The calculations used r2SCAN as implemented in the unnamed plane-wave code. They were carried out for 10 crystals that contain copper. The table gives the resulting formation energy, density of states near the Fermi level and density. Unlike the other columns, the mean atomic mass is fixed by the formula.

```
crystal     structure  mean atomic mass (u)  formation energy (eV/atom)  DOS within 0.2 eV of the Fermi level (states/eV per atom)  density (g/cm³)
NbAlCuRh         P4mm                    72                     −0.4850                                                       0.59            8.398
Al6Cu             R-3                    32                     −0.0189                                                       0.36            3.503
Al2Ni5Cu       I4/mmm                    51                     −0.3975                                                       0.71            7.710
CuPtMo6          Pm-3                   104                      0.0171                                                       0.82           11.503
CaCu2Sn2         Cmcm                    81                     −0.3022                                                       0.33            6.293
AlCu8          I4/mmm                    59                     −0.0855                                                       0.31            8.425
In2NiCuAg4       Pmm2                    98                      0.0367                                                       0.37            9.805
CuO          wurtzite                    40                     −0.5194                                                       1.10            5.963
NiCuAg4Sb2       Pmm2                   100                      0.1399                                                       0.31            9.480
TiTaCu2       Heusler                    89                      0.0898                                                       1.12           10.176
```

Crystals with a higher mean atomic mass mostly have a higher density as well. Compare CaCu2Sn2 with AlCu8. CaCu2Sn2 has the higher mean atomic mass of the two, 81 u against 59 u. Its density is still lower, 6.293 g/cm³ against 8.425 g/cm³. This pair is an exception. The heavier atoms of CaCu2Sn2 would raise its density. Their larger volume lowers it more. The volumes per atom are 21.4 Å³ for CaCu2Sn2 and 11.7 Å³ for AlCu8. This accounts for CaCu2Sn2 being the less dense crystal. Sorted by density, the table starts with Al6Cu at 3.503 g/cm³. It ends with CuPtMo6 at 11.503 g/cm³.

Limitation: the calculations say nothing about whether the crystals can be made. Some exist only on paper.